The electron affinity, band gap and ionisation energy of selected sheets that contain antimony, as calculated

The data set covers 10 sheets that contain antimony. For each of them the electron affinity, band gap and ionisation energy were calculated in GPAW with PBEsol+D3, and the results are listed in the table. The geometries come from an earlier relaxation with PBE+D3(BJ) and were kept as they were for the present calculations.

| crystal | form | electron affinity (eV) | band gap (eV) | ionisation energy (eV) |
|---|---|---|---|---|
| BiSbS3 | single layer | 4.935 | 1.136 | 6.071 |
| BiSbI6 | single layer | 3.716 | 2.286 | 6.003 |
| Sb2S3 | 2 layers | 4.816 | 0.934 | 5.750 |
| BiSbTeSe2 | parallel, Se over Sb | 4.761 | 0.618 | 5.380 |
| Bi3SbTe6 | single layer | 4.137 | 0.943 | 5.080 |
| Sb2Se3 | 2 layers | 4.148 | 0.717 | 4.865 |
| Sb2Te2Se | single layer | 4.106 | 0.696 | 4.801 |
| BiSbTe2Se | turned 180°, Te over Sb | 4.295 | 0.498 | 4.794 |
| Bi2Sb4Te9 | 2 layers | 4.191 | 0.467 | 4.657 |
| Sb2Te3 | 3 layers | 4.205 | 0.275 | 4.480 |

The ionisation energy ranges from 4.480 eV for Sb2Te3 up to 6.071 eV for BiSbS3. In general, the band gap follows the ionisation energy: where the ionisation energy is higher, the band gap is usually larger too. Set against Sb2Se3, BiSbTeSe2 breaks the pattern: with 5.380 eV its ionisation energy is higher than the 4.865 eV of Sb2Se3, but with 0.618 eV its band gap is smaller than the 0.717 eV of Sb2Se3. The 6 crystals that contain tellurium have a mean ionisation energy of 4.865 eV, compared with 5.672 eV for the rest.